This table covers 17 crystals of space group P2/m. Listed are density and mean nearest-neighbour distance, calculated at the GFN1-xTB level with tblite. The mean atomic mass needs no calculation. It is fixed by the formula.

\begin{tabular}{lrrr}
\hline
crystal & mean atomic mass (u) & density (g/cm³) & mean nearest-neighbour distance (Å) \\
\hline
TaW7 & 183.48 & 18.209 & 2.76 \\
Nb7V & 87.66 & 8.267 & 2.76 \\
GeSn3 & 107.19 & 5.720 & 2.64 \\
SiGeSn2 & 84.53 & 5.076 & 2.56 \\
Ge3Sn & 84.15 & 5.353 & 2.50 \\
GaAlAs2 & 61.64 & 4.190 & 2.48 \\
SiGe3 & 61.49 & 4.307 & 2.47 \\
W2Se3S & 106.11 & 9.600 & 2.47 \\
WMoS4 & 68.01 & 6.585 & 2.44 \\
Si3Sn & 50.74 & 3.510 & 2.43 \\
W2SeS3 & 90.47 & 8.600 & 2.43 \\
Si3Ge & 39.22 & 2.886 & 2.43 \\
Si5Sn & 43.19 & 3.072 & 2.43 \\
HfTi7N8 & 39.10 & 7.022 & 2.07 \\
ZrTi7N8 & 33.65 & 6.064 & 2.06 \\
HfTi5N6 & 41.82 & 7.486 & 2.06 \\
IrRu3O8 & 51.95 & 7.995 & 1.90 \\
\hline
\end{tabular}

Crystals with a larger mean nearest-neighbour distance mostly have a higher mean atomic mass as well. An exception: GaAlAs2 has a mean nearest-neighbour distance of 2.48 Å against 2.43 Å for W2SeS3, so the larger value, but a mean atomic mass of 61.64 u against 90.47 u, which is lower.